Listed below are the phonon-limited resistivity at 300 K, lattice parameter a and elastic constant C44 of 7 crystals with the fluorite structure, each computed at the PBEsol level with the unnamed plane-wave code.

| crystal | resistivity from phonons at 300 K (μΩ cm) | a (Å) | C44 (GPa) |
|---|---|---|---|
| LaH2 | 16.3 | 5.60 | 47.45 |
| IrSn2 | 16.0 | 6.35 | 33.87 |
| LuH2 | 11.8 | 4.96 | 81.89 |
| PtSn2 | 11.5 | 6.46 | 23.57 |
| ScH2 | 11.1 | 4.73 | 83.12 |
| NiSi2 | 11.1 | 5.39 | 76.15 |
| CoSi2 | 9.1 | 5.31 | 93.74 |

The elastic constant C44 tended to be lower where the lattice parameter a was larger, with some exceptions. The trend was broken by CoSi2 and LuH2: although the lattice parameter a was larger for CoSi2 (5.31 Å) than for LuH2 (4.96 Å), the elastic constant C44 of CoSi2 was higher, at 93.74 GPa against 81.89 GPa.